# Aluminium-doped crystals compared by change in volume per atom, substitution energy and distance to the site's neighbours

Listed here are 9 aluminium-doped crystals together with their change in volume per atom, substitution energy and distance to the site's neighbours, each obtained from a MACE-MPA-0+D3(BJ) calculation in MACE 0.3.16.

| crystal | crystal structure | defect | change in volume (%) | substitution energy (eV) | mean distance to neighbours (Å) |
|---|---|---|---|---|---|
| ZnCdO2 | P3m1 | Al-doped, cell of 32 atoms | -0.351 | -3.349 | 1.827 |
| MgZn7O8 | Amm2 | Al-doped, cell of 32 atoms | -0.745 | -3.130 | 1.800 |
| MgZnO2 | P3m1 | Al-doped, cell of 32 atoms | -0.239 | -2.749 | 1.805 |
| MgZn2O3 | R3 | Al-doped, cell of 24 atoms | -0.483 | -2.685 | 1.802 |
| GaIn3O6 | R3 | Al-doped, cell of 40 atoms | -0.865 | -2.638 | 1.967 |
| Te6Br2O11 | Cmcm | Al-doped, cell of 38 atoms | -1.144 | -2.455 | 1.784 |
| Ba2ZnGe2O7 | P-42_1m | Al-doped, cell of 24 atoms | 0.140 | -1.518 | 1.778 |
| Mg3ZnO4 | P4/mmm | Al-doped, cell of 32 atoms | 0.304 | -1.496 | 1.949 |
| GaIn3S4 | P3m1 | Al-doped, cell of 32 atoms | -0.970 | -0.519 | 2.413 |

No crystal here exceeds Al-doped GaIn3S4 in substitution energy, and none falls below Al-doped ZnCdO2, whose value of -3.349 eV compares with -0.519 eV for Al-doped GaIn3S4. Plotted against each other, the substitution energy and the distance to the site's neighbours of these crystals scatter without a clear trend.

The energies listed are for neutral defects, with atoms exchanged against the pure elements.